**Calculated density and volume per atom for crystals of two elements**

The following table gives calculated density and volume per atom for 8 crystals of two elements. The calculations used PBEsol and were carried out with VASP. Mean atomic masses are derived from the formulas and do not depend on the calculations.

```
crystal              mean atomic mass (u)  density (g/cm³)  volume per atom (Å³)
CsH (zinc blende)                      67             2.77                  40.1
NiH (rock salt)                        30             8.02                   6.2
HfN (zinc blende)                      96            11.14                  14.3
Li2O (antifluorite)                    10             2.07                   8.0
TiH2 (I4/mmm)                          17             3.96                   7.0
Bi4Se3 (R-3m)                         153             8.59                  29.6
ZnS (P1)                               49             4.13                  19.6
ReSb (zinc blende)                    154             9.71                  26.3
```

Values of the volume per atom lie between 6.2 Å³, for NiH, and 40.1 Å³, for CsH. Across the table, the mean atomic mass mostly rises with the volume per atom, though not in every case. The tendency does not hold for CsH and ReSb. Although the volume per atom of CsH is larger (40.1 Å³ compared with 26.3 Å³), its mean atomic mass, 67 u, is lower than that of ReSb, 154 u.